Using Quantum ESPRESSO with PBE, we computed the band gaps of 16 crystals that contain oxygen. The table summarizes the results. Before these calculations, the crystal structures were relaxed with PBEsol. Unlike the other columns, the mean atomic mass follows directly from the formula.

| crystal | structure | band gap (eV) | mean atomic mass (u) |
|---|---|---|---|
| SrRuO3 | cubic perovskite | 0.00 | 47.3 |
| ScAl3O6 | P-3m1 | 4.21 | 22.2 |
| MnO2 | rutile | 0.00 | 29.0 |
| Ca2ZrHfO6 | I4/m | 4.03 | 44.6 |
| Fe2O3 | R-3c | 0.00 | 31.9 |
| NbRuW2O8 | Cmmm | 0.00 | 57.5 |
| Ba3GeO4 | Pm-3m | 1.49 | 68.6 |
| MoO3 | ReO3 type | 0.00 | 36.0 |
| Ba3Ge2B6O16 | P-1 | 4.42 | 32.5 |
| Mg3CdO4 | Pm-3m | 1.14 | 31.2 |
| MgCdSn2O6 | R3 | 1.52 | 47.0 |
| AlBiO3 | R3c | 2.88 | 56.8 |
| AlGaCu2O4 | P-3m1 | 1.39 | 36.0 |
| LiInO2 | R-3m | 2.42 | 38.4 |
| Sr2ZrHfO6 | P4mm | 3.55 | 54.1 |
| HfSn3O8 | I-42m | 1.87 | 55.2 |

Here the band gap does not follow the mean atomic mass in any obvious way.